## Copper interstitials: maximum shift of a host atom and maximum gap near the Fermi level

The table lists the maximum shift of a host atom and maximum gap near the Fermi level of 7 copper interstitials, calculated with PBE in VASP 6.6.1.

| crystal | crystal structure | defect | max. shift of a host atom (Å) | max. gap near the Fermi level (eV) |
|---|---|---|---|---|
| CsMgCl3 | P6_3/mmc | Cu interstitial, cell of 31 atoms | 0.3 | 1.815 |
| Ge3N4 | I-43d | Cu interstitial, cell of 29 atoms | 0.4 | 1.763 |
| MgSe | rock salt | Cu interstitial, cell of 55 atoms | 0.3 | 1.689 |
| MgZn3O4 | P-43m | Cu interstitial, cell of 33 atoms | 0.8 | 1.184 |
| PbTe | rock salt | Cu interstitial, cell of 33 atoms | 0.2 | 0.630 |
| AlGa2As3 | Cm | Cu interstitial, −1.6% biaxial strain in the (10-10) plane, cell of 25 atoms | 0.1 | 0.460 |
| Si4Ge | Cm | Cu interstitial, cell of 31 atoms | 0.1 | 0.336 |

In most cases, a crystal with a larger maximum gap near the Fermi level also has a larger maximum shift of a host atom. The Cu interstitial in CsMgCl3 goes against this: its maximum gap near the Fermi level is larger than that of the Cu interstitial in MgZn3O4 (1.815 eV against 1.184 eV), yet its maximum shift of a host atom is smaller (0.3 Å against 0.8 Å). Of all entries, the Cu interstitial in CsMgCl3 has the largest maximum gap near the Fermi level (1.815 eV) and the Cu interstitial in Si4Ge the smallest maximum gap near the Fermi level (0.336 eV). Crystals that contain magnesium (3 in the table) average 1.563 eV in maximum gap near the Fermi level, the rest 0.797 eV.